r2SCAN+rVV10 calculations in VASP gave the band gaps listed here for 12 crystals that contain potassium. The geometries used here were relaxed with r2SCAN beforehand. The mean atomic mass column is derived from the formula, not computed.

```
crystal                   mean atomic mass (u)  band gap (eV)
KCoF3 (P4/mmm)                              31          0.000
KTaO3 (Pnma)                                54          2.161
KPb2 (cubic Laves)                         151          0.000
KClO3 (R3m)                                 25          5.572
K2Pb3P (R-3m)                              122          0.000
KHf2AsO6 (Amm2)                             57          3.774
KScPb2S6 (Amm2)                             69          0.868
KCdI3 (cubic perovskite)                   106          0.151
KLiTa2O6 (R3)                               50          3.429
K2CO3 (C2/c)                                23          4.524
K2TaNbO6 (C2)                               45          4.169
KTaO3 (cubic perovskite)                    54          2.575
```

Mean band gap: 3.743 eV for the 7 crystals that contain oxygen, 0.204 eV for the others. Band gap and mean atomic mass mostly run opposite: a larger band gap usually comes with a lower mean atomic mass. KHf2AsO6 and KCoF3 are an exception. With 3.774 eV against 0.000 eV, KHf2AsO6 has the larger band gap, yet its mean atomic mass of 57 u is higher than the 31 u of KCoF3.